The following table contains the Young's modulus and bulk modulus of 10 crystals of space group Pmm2. None of the values are measured. They were obtained from calculations with PET-OMAD-S in UPET. Unlike the other columns, the mean atomic mass is not calculated but is fixed by the chemical formula.

\begin{tabular}{lrrr}
\hline
crystal & Young's modulus (GPa) & bulk modulus (GPa) & mean atomic mass (u) \\
\hline
AgPtMo2 & 262.98 & 242 & 123.7 \\
VWGe2 & 192.73 & 182 & 95.0 \\
Cu7Pd & 140.87 & 159 & 68.9 \\
Si11Ge & 124.63 & 86 & 31.8 \\
InB3Sb4 & 118.37 & 80 & 79.3 \\
Sc5Nb & 82.38 & 64 & 52.9 \\
Lu2Zn3In3 & 69.03 & 67 & 111.3 \\
GaSb3As3P & 67.63 & 48 & 86.3 \\
Cd3AsP & 54.13 & 55 & 88.6 \\
Ag2AuSn & 27.46 & 96 & 132.9 \\
\hline
\end{tabular}

A higher Young's modulus usually goes together with a higher bulk modulus in this table. Not every pair follows this rule. With 82.38 GPa against 27.46 GPa, Sc5Nb has a higher Young's modulus than Ag2AuSn, but its bulk modulus is lower: 64 GPa compared with 96 GPa. Of all the entries, GaSb3As3P shows the lowest bulk modulus and AgPtMo2 the highest, with values of 48 GPa and 242 GPa respectively.